**Computed bulk modulus, density and shear modulus of crystals that contain platinum**

The bulk modulus, density and shear modulus of 11 crystals that contain platinum, calculated at the MACE-MPA-0 level with MACE 0.3.16, are listed in the table.

```
crystal      structure  bulk modulus (GPa)  density (g/cm³)  shear modulus (GPa)
NiPt2         fluorite               175.7            15.50                20.11
PdPt3Bi7Sb          R3                80.4            12.03                25.79
AgPt2BiO4       I4/mmm               153.9            11.52                38.99
Pd3PtSi2Ge2       Amm2               134.7             9.87                47.86
ZrTi2PtSi4          Pm               146.2             6.66                52.68
Al2GaPt2          P3m1               154.3            10.47                60.41
Ca2PtRhO6         C2/m               143.2             6.75                64.38
Co2Ni3Pt3         Pmmm               221.7            14.10                97.00
CoNiPt2           Pmmm               230.2            15.60                97.00
Co4PdPt2Rh        P2/m               213.9            12.88               102.84
FeCo5Pt6          Cmmm               230.4            15.45               106.53
```

The densities range from 6.66 g/cm³ for ZrTi2PtSi4 to 15.60 g/cm³ for CoNiPt2. As a general tendency, crystals whose density is higher also have a higher bulk modulus. An exception is provided by PdPt3Bi7Sb and ZrTi2PtSi4: PdPt3Bi7Sb has the higher density (12.03 g/cm³ against 6.66 g/cm³), yet its bulk modulus is lower (80.4 GPa against 146.2 GPa). When the crystals are divided according to whether they contain nickel, mean densities of 15.07 g/cm³ (for the 3 that do) and 10.70 g/cm³ (for the others) are obtained.